Calculated maximum atomic spin moment and density of states near the Fermi level of crystals that contain strontium

For 10 crystals that contain strontium, the maximum atomic spin moment and density of states near the Fermi level were computed with LDA, using Quantum ESPRESSO 7.5. The results are given in the table. We took the structures as relaxed with PBE and did not relax them again. Unlike the other columns, the mean atomic mass follows from the chemical formula and needs no calculation.

```
crystal,structure,max. spin moment of an atom (μB),mean atomic mass (u),DOS within 0.2 eV of the Fermi level (states/eV per atom)
SrRu2PbO6,I-42m,0.66,59.3,0.744
Sr2PdIrO6,I4/m,0.69,57.0,0.650
BaSrMgReO6,F-43m,0.00,53.1,0.502
BaSrRu2O6,Imm2,0.80,52.3,0.673
Sr2CoIrO6,I4/m,2.70,52.2,0.552
Sr2FePtO6,P4/mmm,2.84,52.2,0.521
Sr2FeOsO6,P4/mmm,3.22,51.7,0.484
SrRuO3,I4/mcm,0.76,47.3,0.671
Sr2NbRuO6,P4/mmm,0.35,46.5,0.415
Sr2NbRuO6,I4/m,0.47,46.5,0.406
```

We see no clear trend connecting the density of states near the Fermi level to the maximum atomic spin moment here. Of all the crystals listed, Sr2FeOsO6 has the largest maximum atomic spin moment, at 3.22 μB. The smallest value belongs to BaSrMgReO6, at 0.00 μB. If we separate out the 5 crystals that contain ruthenium, their mean maximum atomic spin moment comes to 0.61 μB, against 1.89 μB for the rest.